# Calculated lattice parameter a, maximum atomic spin moment, density and degree of spin polarisation near the Fermi level of crystals of space group Pmmm

We calculate lattice parameter a, maximum atomic spin moment, density and degree of spin polarisation near the Fermi level for 9 crystals of space group Pmmm with PBEsol, using Quantum ESPRESSO 7.5, and list them below.

```
crystal      a (Å)  max. spin moment of an atom (μB)  density (g/cm³)  degree of spin polarisation (%)
Ni3Pd2Pt3    3.792                              0.80           15.236                            46.30
Mn3Al2Co3N2  3.689                              0.79            6.981                             5.72
Mn3Co3Ni2N2  3.650                              2.12            8.017                            15.77
Co3Pd3Si2    3.624                              1.45            9.400                            74.00
Co2Ni3Pt3    3.603                              1.92           14.840                            67.59
HfTi2CrN4    3.026                              1.78            8.202                             5.43
InNi3        2.789                              0.31            9.624                            34.63
Mn4AlGa3     2.682                              2.38            7.419                            28.04
CoNiPt2      2.667                              2.00           16.380                            53.51
```

Crystals with a higher density tend to have a higher degree of spin polarisation near the Fermi level as well. Compare Ni3Pd2Pt3 with Co3Pd3Si2: the density of Ni3Pd2Pt3 is higher at 15.236 g/cm³ (against 9.400 g/cm³), but its degree of spin polarisation near the Fermi level of 46.30 % is lower than the 74.00 % of Co3Pd3Si2.

Crystals that contain nitrogen (3 in the table) average 8.97 % in degree of spin polarisation near the Fermi level, against 50.68 % for the others. Of all entries, Co3Pd3Si2 has the highest degree of spin polarisation near the Fermi level, 74.00 %, and HfTi2CrN4 the lowest, 5.43 %.